The table lists the band gap, volume per atom and density of states near the Fermi level of 7 crystals of space group P6_3/mmc, calculated with WC in Quantum ESPRESSO.

| crystal | band gap (eV) | volume per atom (Å³) | DOS within 0.2 eV of the Fermi level (states/eV per atom) |
|---|---|---|---|
| Sn | 0.00 | 34.7 | 0.05 |
| TiC | 0.00 | 11.9 | 0.12 |
| Ti2AlC | 0.00 | 13.7 | 0.33 |
| Ti2GeC | 0.00 | 13.0 | 0.39 |
| TaC | 0.00 | 13.0 | 0.42 |
| Ti2AlN | 0.00 | 12.9 | 0.46 |
| Re | 0.00 | 14.6 | 0.71 |

The volume per atom and the density of states near the Fermi level show no clear relation in this table. Looking at the volume per atom column, the largest value belongs to Sn (34.7 Å³) and the smallest to TiC (11.9 Å³).